The table below lists the band gap, mean nearest-neighbour distance, surface energy and ionisation energy of 17 films that contain gallium, all calculated with PBEsol in VASP 6.6.1.

\begin{tabular}{lrrrrrr}
\hline
crystal & crystal structure & film & band gap (eV) & mean nearest-neighbour distance (Å) & surface energy (J/m²) & ionisation energy (eV) \\
\hline
AlGaO3(0001) & R-3 & 8.8 Å & 3.697 & 1.8550 & 1.12 & 6.7 \\
GaB2N3(100) & Imm2 & 5.4 Å & 2.341 & 1.5577 & 1.79 & 5.9 \\
GaAlN2(010) & Pmc2\_1 & 16.3 Å & 2.360 & 1.8798 & 1.84 & 5.9 \\
Ga3AsPN(010) & Cm & 3.7 Å & 1.966 & 2.0210 & 0.57 & 5.6 \\
Al4GaP5(100) & Imm2 & 5.8 Å & 0.339 & 2.3399 & 1.04 & 5.6 \\
Ga2InP3(110) & Cmc2\_1 & 7.7 Å & 1.758 & 2.3552 & 0.68 & 5.5 \\
GaAl3N4(010) & Cm & 4.7 Å & 1.829 & 1.8334 & 2.37 & 5.5 \\
Ga5As3P2(010) & Cm & 3.9 Å & 1.601 & 2.3369 & 0.61 & 5.3 \\
Al2GaAs2P(100) & Imm2 & 5.9 Å & 0.218 & 2.3990 & 0.87 & 5.3 \\
GaP(110) & zinc blende & 13.5 Å & 0.838 & 2.3374 & 0.88 & 5.3 \\
AlGaInAs3(010) & Imm2 & 8.2 Å & 0.932 & 2.4764 & 0.66 & 5.0 \\
Ga4CdSb4S(11-20) & R3m & 4.3 Å & 1.163 & 2.5185 & 0.43 & 5.0 \\
GaIn2As3(100) & Imm2 & 8.4 Å & 0.941 & 2.5075 & 0.56 & 4.9 \\
AlGaCu2O4(11-20) & P-3m1 & 5.8 Å & 1.042 & 1.8291 & 1.16 & 4.9 \\
GaIn2Sb3(100) & I-4m2 & 4.5 Å & 0.724 & 2.7098 & 0.41 & 4.8 \\
GaIn4Sb3As2(11-20) & R3m & 8.9 Å & 0.785 & 2.6689 & 0.44 & 4.7 \\
GaAlSb2(100) & P-4m2 & 19.6 Å & 0.531 & 2.6500 & 0.61 & 4.7 \\
\hline
\end{tabular}

- Moving to entries with a larger band gap, one usually finds that the mean nearest-neighbour distance is smaller.
- One deviation concerns Ga4CdSb4S(11-20) and Al4GaP5(100), where the band gap is larger for Ga4CdSb4S(11-20) (1.163 eV, compared with 0.339 eV for Al4GaP5(100)) but the mean nearest-neighbour distance of Ga4CdSb4S(11-20) (2.5185 Å) is larger than that of Al4GaP5(100) (2.3399 Å).
- Splitting the table into the 4 crystals that contain nitrogen and the rest gives mean values of band gap of 2.124 eV and 1.121 eV, respectively.